For 13 point defects in crystals that contain molybdenum, the defect formation energy, maximum shift of a host atom and outward shift of the neighbours were calculated with MACE-MPA-0+D3(BJ) in MACE and are given in the table.

| crystal | crystal structure | defect | defect formation energy (eV) | max. shift of a host atom (Å) | mean outward shift of neighbours (Å) |
|---|---|---|---|---|---|
| Mo2SeS3 | P3m1 | S-on-Se antisite, cell of 24 atoms | −0.50 | 0.020 | −0.018 |
| WMo3Te2Se3S3 | Pm | S-on-Se antisite (site 3 of 3), cell of 24 atoms | −0.37 | 0.045 | −0.038 |
| WMoS4 | P-3m1 | Mo-on-W antisite, cell of 48 atoms | −0.12 | 0.035 | 0.000 |
| WMoSeS3 | P3m1 | W-on-Mo antisite (next to 6 S), cell of 36 atoms | 0.10 | 0.032 | 0.004 |
| Mo4TeSe3S4 | P3m1 | Se-on-S antisite (site 4 of 4), cell of 36 atoms | 0.37 | 0.025 | 0.025 |
| Cr2MoGe6 | C222 | Ge vacancy (next to 2 Cr, 5 Ge and 3 Mo), cell of 35 atoms | 0.49 | 0.323 | −0.081 |
| Mo4TeSe7 | P3m1 | Te-on-Se antisite (site 1 of 7), cell of 36 atoms | 0.69 | 0.079 | 0.023 |
| MoS2 | P6_3/mmc | S vacancy, +0.75% biaxial strain in the (0001) plane, cell of 23 atoms | 1.56 | 0.095 | −0.013 |
| MoSe2 | – | Se-on-Mo antisite, sheet, cell of 36 atoms | 2.32 | 0.177 | 0.091 |
| WMoTeSe3 | P3m1 | Se vacancy (site 3 of 3), cell of 23 atoms | 3.03 | 0.125 | 0.062 |
| WMoSe4 | P-6m2 | Mo vacancy, cell of 23 atoms | 3.90 | 0.133 | −0.131 |
| W3MoSe3S5 | P3m1 | Se-on-W antisite (site 2 of 3), cell of 36 atoms | 4.35 | 0.199 | 0.091 |
| WMoSe3S | P3m1 | S-on-W antisite, cell of 24 atoms | 4.57 | 0.199 | 0.091 |

Crystals with a larger maximum shift of a host atom tend to have a higher defect formation energy as well. An exception is the Ge vacancy in Cr2MoGe6: its maximum shift of a host atom is larger than that of the Se vacancy in WMoTeSe3 (0.323 Å against 0.125 Å), yet its defect formation energy is lower (0.49 eV against 3.03 eV). The S-on-Se antisite in WMo3Te2Se3S3 and the Se-on-S antisite in Mo4TeSe3S4 also run counter to the tendency, since for the S-on-Se antisite in WMo3Te2Se3S3 a larger maximum shift of a host atom (0.045 Å vs. 0.025 Å for the Se-on-S antisite in Mo4TeSe3S4) is accompanied by a lower defect formation energy (−0.37 eV vs. 0.37 eV for the Se-on-S antisite in Mo4TeSe3S4). A defect formation energy of 4.57 eV is calculated for the S-on-W antisite in WMoSe3S, the highest value in the table. The lowest, −0.50 eV, belongs to the S-on-Se antisite in Mo2SeS3. The defects are neutral, and their energies refer to atoms exchanged with the pure elements.